## Calculated minimum direct gaps of crystals that contain silicon

We calculated the minimum direct gaps of 11 crystals that contain silicon with HSE06@PBE in GPAW 26.7.0, and the table summarizes the results. We took the structures as relaxed with PBE and did not relax them again. The mean atomic mass is included for reference. It is fixed by the formula, not computed.

| crystal | minimum direct gap (eV) | mean atomic mass (u) |
|---|---|---|
| CdSiGe2S5 (Cm) | 1.5 | 50 |
| Si2GeSnO8 (P1) | 4.9 | 31 |
| Cs2SiF6 (Fm-3m) | 9.1 | 45 |
| Sr2Si (Pnma) | 0.9 | 68 |
| SiGe4SnN8 (C2/m) | 2.4 | 39 |
| ZrSiO4 (F-43m) | 6.5 | 31 |
| Zn3SiO5 (P4/nmm) | 3.4 | 34 |
| HfSiGeN4 (Cm) | 2.6 | 48 |
| HfSi2GeO8 (R3m) | 5.7 | 36 |
| ZrSiGe2O8 (C2) | 6.2 | 33 |
| ZrSiO4 (I4_1/a) | 6.4 | 31 |

Of all the crystals listed, Cs2SiF6 has the largest minimum direct gap, at 9.1 eV. The smallest value belongs to Sr2Si, at 0.9 eV. Crystals with a higher mean atomic mass mostly have a smaller minimum direct gap, though this is a tendency and not a strict rule. The trend does not hold for Cs2SiF6 and Si2GeSnO8. The mean atomic mass is 45 u for Cs2SiF6 and 31 u for Si2GeSnO8, while the minimum direct gap is 9.1 eV and 4.9 eV respectively, so the minimum direct gap of Cs2SiF6 is larger. Of the crystals in the table, 3 contain zirconium. Their mean minimum direct gap is 6.4 eV, while the others average 3.8 eV.